Below, work function and density of states near the Fermi level for 10 films with (111) faces. All of it was calculated in GPAW at the LDA level. We used structures already relaxed with PBE and did not relax them again.

```
crystal         crystal structure                     film  work function (eV)  DOS within 0.2 eV of the Fermi level (states/eV per atom)
Ni(111)                       fcc                   12.2 Å                5.45                                                        1.9
Cu3Pd(111)             Cu3Au type                    4.3 Å                5.27                                                        0.4
Au(111)                       bcc                    8.6 Å                5.09                                                        0.4
Ag(111)                       fcc                   12.0 Å                4.85                                                        0.3
Li2Zn3Au(111)                   –  11 Å, Au at the surface                4.71                                                        0.3
Tl2WCl6(111)                Fm-3m                    5.8 Å                4.68                                                        1.2
W(111)                          –    7 Å, W at the surface                4.56                                                        0.9
Ti3Sn(111)             Cu3Au type                    9.6 Å                4.55                                                        1.5
In2Cd3Ag3(111)                  –  10 Å, Cd at the surface                4.27                                                        0.3
Li2Zn3Cd(111)                   –  11 Å, Cd at the surface                4.26                                                        0.4
```

In this table, work function and density of states near the Fermi level show no clear relation. With work function values of 4.71 eV and 4.68 eV, Li2Zn3Au(111) and Tl2WCl6(111) are close. Their densities of states near the Fermi level, 0.3 states/eV per atom and 1.2 states/eV per atom, are far apart.